### Crystals of space group P6_3/mmc: density and mean nearest-neighbour distance

The density and mean nearest-neighbour distance of 11 crystals of space group P6_3/mmc follow. They were calculated with Quantum ESPRESSO, using PBEsol. The mean atomic mass is not a calculated result. It follows from the formula.

```
crystal,density (g/cm³),mean atomic mass (u),mean nearest-neighbour distance (Å)
Co2Ge,9.542,63.50,2.338
Li2Pt,8.835,69.65,2.473
MoC,8.783,53.98,2.179
TiMo2N,7.882,63.44,2.280
In,7.474,114.82,3.297
MoB2,7.233,39.19,1.929
MnBe2,4.949,24.32,2.143
Ti3SiB2,4.184,32.22,2.278
KZnSb,4.165,75.41,2.948
Cs3AuTe,3.994,144.66,3.660
KLiS2,1.981,27.54,2.499
```

Cs3AuTe has the largest mean nearest-neighbour distance in the table, 3.660 Å. MoB2 has the smallest mean nearest-neighbour distance, 1.929 Å. In most cases a larger mean nearest-neighbour distance goes with a higher mean atomic mass. This is a tendency, not a law. Compare KLiS2 and MoC. The mean nearest-neighbour distance of KLiS2 is larger: 2.499 Å against 2.179 Å. But its mean atomic mass is lower: 27.54 u against 53.98 u.